**Density of states near the Fermi level and Fermi velocity for a set of crystals that contain sulfur**

For 6 crystals that contain sulfur, we calculated the density of states near the Fermi level and Fermi velocity with LDA+SOC in FLEUR MaX-R8.1, and the results are collected in the table below. For the geometries, we relied on an earlier relaxation with r2SCAN. The column of mean atomic masses follows from the composition alone and required no calculation.

| crystal | DOS within 0.2 eV of the Fermi level (states/eV per atom) | mean atomic mass (u) | mean Fermi velocity (×10⁵ m/s) |
|---|---|---|---|
| SbS (NiAs type) | 0.47 | 76.9 | 7.951 |
| TaS (NiAs type) | 0.62 | 106.5 | 5.588 |
| ZnPbTeS (P4/mmm) | 0.38 | 108.1 | 5.152 |
| NbS (NiAs type) | 0.68 | 62.5 | 5.051 |
| NiS (NiAs type) | 0.66 | 45.4 | 3.400 |
| VS (NiAs type) | 0.78 | 41.5 | 3.354 |

There is a clear tendency for the density of states near the Fermi level to be lower in crystals whose mean atomic mass is higher. Exceptions do occur. TaS has a higher mean atomic mass than SbS (106.5 u against 76.9 u), yet its density of states near the Fermi level is higher (0.62 states/eV per atom against 0.47 states/eV per atom). Similar mean atomic masses do not guarantee similar densities of states near the Fermi level: TaS and ZnPbTeS have mean atomic masses of 106.5 u and 108.1 u but densities of states near the Fermi level of 0.62 states/eV per atom and 0.38 states/eV per atom. VS shows the highest density of states near the Fermi level in the set, 0.78 states/eV per atom, and ZnPbTeS the lowest, 0.38 states/eV per atom.